Table of longitudinal speed of sound and Young's modulus for crystals of three elements

Below are longitudinal speed of sound and Young's modulus for 16 crystals of three elements. They come from calculations with MACE-MPA-0, carried out in MACE.

\begin{tabular}{lrrr}
\hline
crystal & structure & longitudinal speed of sound (km/s) & Young's modulus (GPa) \\
\hline
W4MoN5 & P-6m2 & 7.065 & 552 \\
VWN2 & Imm2 & 6.731 & 377 \\
NbReW & Cmme & 5.733 & 344 \\
ZrTiW12 & Cmmm & 5.120 & 303 \\
Mn2SiB & Pmn2\_1 & 6.904 & 221 \\
AlGaIr2 & P4/mmm & 5.021 & 218 \\
TiVO4 & Pmmm & 8.334 & 208 \\
Co3Cu2Ru & Pmmm & 5.622 & 204 \\
TiBiO3 & cubic perovskite & 5.733 & 171 \\
Ni4P3S5 & R3 & 6.316 & 151 \\
Mg5ZnSe6 & Cmmm & 5.146 & 101 \\
Ga2InSb3 & R3 & 3.780 & 60 \\
LiAu2N & P4/mmm & 3.095 & 58 \\
NaGaSi & P4/nmm & 4.079 & 43 \\
CsCdCl3 & cubic perovskite & 3.392 & 34 \\
CsNa2Sb & Heusler & 2.474 & 14 \\
\hline
\end{tabular}

Crystals with a higher longitudinal speed of sound tend to have a higher Young's modulus as well, though not in every case. The tendency does not hold for Ni4P3S5 and ZrTiW12. Although Ni4P3S5 has the higher longitudinal speed of sound, 6.316 km/s compared with 5.120 km/s, its Young's modulus of 151 GPa is lower than the 303 GPa of ZrTiW12. The highest Young's modulus in the table belongs to W4MoN5 (552 GPa), the lowest to CsNa2Sb (14 GPa).